# Distance to the site's neighbours and change in volume per atom for a set of palladium-doped crystals

All values in the table below are results of calculations with EAM in LAMMPS. They give the distance to the site's neighbours and change in volume per atom of 18 palladium-doped crystals.

```
crystal	crystal structure	defect	mean distance to neighbours (Å)	change in volume (%)
TaCo2	cubic Laves	Pd-doped, cell of 24 atoms	2.4667	2.07
Ni7Pt	Fm-3m	Pd-doped, cell of 32 atoms	2.5560	1.28
CoCu	NiAs type	Pd-doped, cell of 36 atoms	2.5561	0.91
Al2Pt	antifluorite	Pd-doped, cell of 24 atoms	2.5702	0.65
Cu3Pt	Cu3Au type	Pd-doped, cell of 32 atoms	2.5707	0.68
Ni3Pt	Cu3Au type	Pd-doped, cell of 32 atoms	2.5894	1.46
CuPt	R-3m	Pd-doped, cell of 32 atoms	2.6369	0.23
Cu3Au	Cu3Au type	Pd-doped, cell of 32 atoms	2.6413	-0.53
FeNiPt2	P4/mmm	Pd-doped, cell of 32 atoms	2.6776	1.30
FePt3	P4/mmm	Pd-doped, cell of 32 atoms	2.7058	-0.05
CuPt7	Fm-3m	Pd-doped, cell of 32 atoms	2.7401	-0.06
Pt	fcc	Pd-doped, cell of 27 atoms	2.7757	-0.15
CuAu3	P4/mmm	Pd-doped, +1.5% biaxial strain in the (001) plane, cell of 32 atoms	2.8140	-0.42
PtMo3	Pm-3n	Pd-doped, cell of 32 atoms	2.8251	0.11
Ag3Pt	Cu3Au type	Pd-doped, cell of 32 atoms	2.8307	0.28
Al3Ag	Cmmm	Pd-doped, cell of 32 atoms	2.8430	-0.43
Ta	bcc	Pd-doped, cell of 32 atoms	2.8743	-0.06
Ti	hcp	Pd-doped, cell of 36 atoms	2.9215	-0.32
```

With respect to the distance to the site's neighbours, the extremes are Pd-doped Ti at 2.9215 Å and Pd-doped TaCo2 at 2.4667 Å. The distance to the site's neighbours and the change in volume per atom tend to move in opposite directions across the table. An exception is Pd-doped Ag3Pt compared with Pd-doped Cu3Au. Although Pd-doped Ag3Pt has the larger distance to the site's neighbours, 2.8307 Å against 2.6413 Å, its change in volume per atom of 0.28 % is larger than the -0.53 % of Pd-doped Cu3Au.